Below are the work function and density of states near the Fermi level of 8 films that contain tungsten. All values were calculated with r2SCAN, using GPAW. The crystal structures had been relaxed with PBE beforehand.

```json
[
  {"crystal": "WMo3Si8(010)", "crystal structure": "Immm", "film": "11.8 Å", "work function (eV)": 4.587, "DOS within 0.2 eV of the Fermi level (states/eV per atom)": 0.271},
  {"crystal": "W2MoSi6(110)", "crystal structure": "C2/m", "film": "8.5 Å", "work function (eV)": 4.641, "DOS within 0.2 eV of the Fermi level (states/eV per atom)": 0.331},
  {"crystal": "WSiGe(100)", "crystal structure": "–", "film": "8 Å, Ge at the surface", "work function (eV)": 4.925, "DOS within 0.2 eV of the Fermi level (states/eV per atom)": 0.520},
  {"crystal": "WMoC(010)", "crystal structure": "Pna2_1", "film": "12.2 Å", "work function (eV)": 4.202, "DOS within 0.2 eV of the Fermi level (states/eV per atom)": 0.549},
  {"crystal": "WMoSi4(010)", "crystal structure": "P2_1/m", "film": "4.6 Å", "work function (eV)": 4.410, "DOS within 0.2 eV of the Fermi level (states/eV per atom)": 0.556},
  {"crystal": "WMo(010)", "crystal structure": "Cmmm", "film": "13.5 Å", "work function (eV)": 4.730, "DOS within 0.2 eV of the Fermi level (states/eV per atom)": 0.632},
  {"crystal": "WMoSi2As2(100)", "crystal structure": "–", "film": "8 Å, As at the surface", "work function (eV)": 4.897, "DOS within 0.2 eV of the Fermi level (states/eV per atom)": 0.710},
  {"crystal": "TiTa2W3(100)", "crystal structure": "P2/m", "film": "8.4 Å", "work function (eV)": 3.866, "DOS within 0.2 eV of the Fermi level (states/eV per atom)": 1.087}
]
```

In the table, TiTa2W3(100) has the highest density of states near the Fermi level, at 1.087 states/eV per atom, and WMo3Si8(010) has the lowest density of states near the Fermi level, at 0.271 states/eV per atom. Sorting by the density of states near the Fermi level does not give any clear pattern in the work function. Of the crystals in the table, 5 contain silicon. Their mean density of states near the Fermi level is 0.478 states/eV per atom, against 0.756 states/eV per atom for the remaining ones.